### Table of band gaps, crystals of space group I4mm

This table holds calculated band gaps for 6 crystals of space group I4mm. The method was LDA, and the program was CP2K 2026.2. Geometry relaxation was done separately, using r2SCAN. The mean atomic mass was not computed in these runs. It is set by the composition.

```
crystal     band gap (eV)  mean atomic mass (u)
TiSnPb2O6            2.31                  67.7
K2Na2IClO            1.14                  43.2
YScInN3              0.54                  48.5
MoSiC                0.00                  45.3
ZrTi2CN2             0.00                  37.8
YScV2Si4S4           0.00                  39.7
```

In most cases, where the band gap is larger, the mean atomic mass is higher. Compare K2Na2IClO and YScInN3. K2Na2IClO has the larger band gap, 1.14 eV against 0.54 eV. Its mean atomic mass, 43.2 u, is still lower than the 48.5 u of YScInN3.

Calculations of this kind do not show whether all of these crystals can be made. Some of them exist only on paper.